**A table of shear modulus, elastic constant C44 and elastic constant C12 for crystals of space group I4/mmm that contain palladium**

I calculated the shear modulus, elastic constant C44 and elastic constant C12 of 12 crystals of space group I4/mmm that contain palladium with EAM, using LAMMPS, and the values are collected below.

```
crystal   shear modulus (GPa)  C44 (GPa)  C12 (GPa)
AlPd7                   45.05         64        151
Co3Pd2                  57.79         94        123
Fe2PdPt                 55.79         92        172
Ag5Pd3                  38.63         56         81
Pd2Pt3                  62.90         81        193
Au5Pd3                  35.57         53        130
MgPd2Pt5                54.26         70        220
Ni2PdPt                 55.73         90        167
CoPd8                   55.83         80        132
FeNi2Pd                 48.68         83        133
Ta8Pd                   63.20         82        157
AgPd3                   42.71         62        156
```

The highest shear modulus I found is that of Ta8Pd (63.20 GPa). The lowest shear modulus is that of Au5Pd3 (35.57 GPa). Most crystals with a higher elastic constant C44 also have a higher shear modulus.

Fe2PdPt and Pd2Pt3 go against this. Fe2PdPt has the higher elastic constant C44 of the two (92 GPa against 81 GPa), but its shear modulus of 55.79 GPa is lower than the 62.90 GPa of Pd2Pt3. The 4 crystals that contain platinum have a mean shear modulus of 57.17 GPa, the others one of 48.43 GPa.